Data memo: change in volume per atom and distance to the site's neighbours of point defects in crystals that contain carbon

For each of 16 point defects in crystals that contain carbon, the change in volume per atom and distance to the site's neighbours were calculated with PBE using VASP 6.6.1 and are given in the table below.

```
crystal     crystal structure                                                                defect  change in volume (%)  mean distance to neighbours (Å)
SiPbC2                   P3m1                                                               6.25% N                 0.018                             1.75
Nb4C3N                  P-6m2                                                               8.33% W                -0.872                             2.23
Si4SnC5                 I-4m2                                            Sb-doped, cell of 50 atoms                -0.098                             2.11
Ti5CN4                   I4/m                                                              6.67% Mn                -0.715                             2.12
TiTa2NbC4                P2/m                                                              12.5% Hf                 0.679                             2.25
Zr2Hf2C3N                C2/m                   12.5% Nb, +0.8% biaxial strain in the (10-10) plane                -0.435                             2.30
TaSiC2                   P3m1  Nb-doped, +1.5% biaxial strain in the (0001) plane, cell of 32 atoms                -0.002                             2.10
Ti2NbCN2                 P3m1                                            Se-doped, cell of 24 atoms                 5.872                             2.46
Ta3NbSi4C8               P3m1                                                                25% Sb                10.160                             2.48
HfTaC2                   R-3m                                                               14.3% W                -0.583                             2.24
ZrTa4C5                  R-3m                                                                 25% W                -1.329                             2.21
ScTaInC                 P-6m2                                                                25% Pb                 0.454                             3.22
TaNbCN                   Pmm2                                                                 25% O                 0.176                             2.29
BaHfCCl                   R3m                                                                25% Sr                -1.387                             2.78
Ta2Nb4C3N3               P3m1                                                              11.1% Si                 2.778                             2.40
KAuC2N2                   R-3                                            Ba-doped, cell of 36 atoms                -0.609                             2.82
```

The extremes of distance to the site's neighbours are 3.22 Å for ScTaInC with 25% Pb and 1.75 Å for SiPbC2 with 6.25% N. In this table, the change in volume per atom and the distance to the site's neighbours show no clear relation.